Results for films with (111) faces: surface energy and mean nearest-neighbour distance

The table lists the surface energy and mean nearest-neighbour distance of 9 films with (111) faces. All values come from calculations with MACE-MPA-0 in MACE.

| crystal | crystal structure | film | surface energy (J/m²) | mean nearest-neighbour distance (Å) |
|---|---|---|---|---|
| In(111) | bcc | 6.6 Å | 0.350 | 3.1870 |
| ScIn3(111) | Cu3Au type | 5.1 Å | 0.643 | 3.1184 |
| Al(111) | fcc | 14.0 Å | 0.784 | 2.8529 |
| Cd3Ni(111) | Cu3Au type | 9.5 Å | 0.501 | 2.8025 |
| Ta(111) | bcc | 3.8 Å | 2.843 | 2.6263 |
| Al3Ni(111) | Cu3Au type | 8.9 Å | 0.680 | 2.5937 |
| Ni(111) | fcc | 22.3 Å | 2.609 | 2.4898 |
| Co(111) | fcc | 12.0 Å | 2.257 | 2.4479 |
| Fe(111) | fcc | 13.8 Å | 2.408 | 2.4418 |

Of all entries, In(111) has the largest mean nearest-neighbour distance (3.1870 Å) and Fe(111) the smallest mean nearest-neighbour distance (2.4418 Å). The surface energy and the mean nearest-neighbour distance mostly run in opposite directions: a higher surface energy usually comes with a smaller mean nearest-neighbour distance. Against the trend, the mean nearest-neighbour distance of Ta(111) is larger than that of Co(111), 2.6263 Å against 2.4479 Å, although its surface energy is higher, 2.843 J/m² against 2.257 J/m².